I calculated degree of spin polarisation near the Fermi level, density of states near the Fermi level and maximum atomic spin moment for 10 crystals of three elements with WC, using FLEUR MaX-R8.1. The results are collected in the table below. All structures used here had first been relaxed with r2SCAN.

```
crystal,degree of spin polarisation (%),DOS within 0.2 eV of the Fermi level (states/eV per atom),max. spin moment of an atom (μB)
HfVO4 (P4/mmm),100,0.382,1.02
SrRuO3 (cubic perovskite),6,0.541,1.02
KFe2As2 (I4/mmm),22,0.785,1.27
Mn4Al5Co (P4/mmm),30,0.484,2.41
Mn4Al5Ni (P4/mmm),30,0.520,2.41
Fe3Co2Ni (P4/mmm),72,1.069,2.77
Fe3Co3Pt2 (P-4m2),54,1.015,2.82
MnCo5Pt2 (I4/mmm),42,1.231,3.06
MnCo5Pd2 (I4/mmm),59,1.077,3.21
Mn2CoPd (P4/mmm),58,0.547,3.43
```

As a rule, the maximum atomic spin moment is larger where the density of states near the Fermi level is higher, though not in every case. Fe3Co2Ni and Mn2CoPd are an exception. Fe3Co2Ni has the higher density of states near the Fermi level (1.069 states/eV per atom against 0.547 states/eV per atom). Yet its maximum atomic spin moment is smaller, at 2.77 μB against 3.43 μB. Averaged over the 6 crystals that contain cobalt, the density of states near the Fermi level is 0.904 states/eV per atom, against 0.557 states/eV per atom for the remaining ones.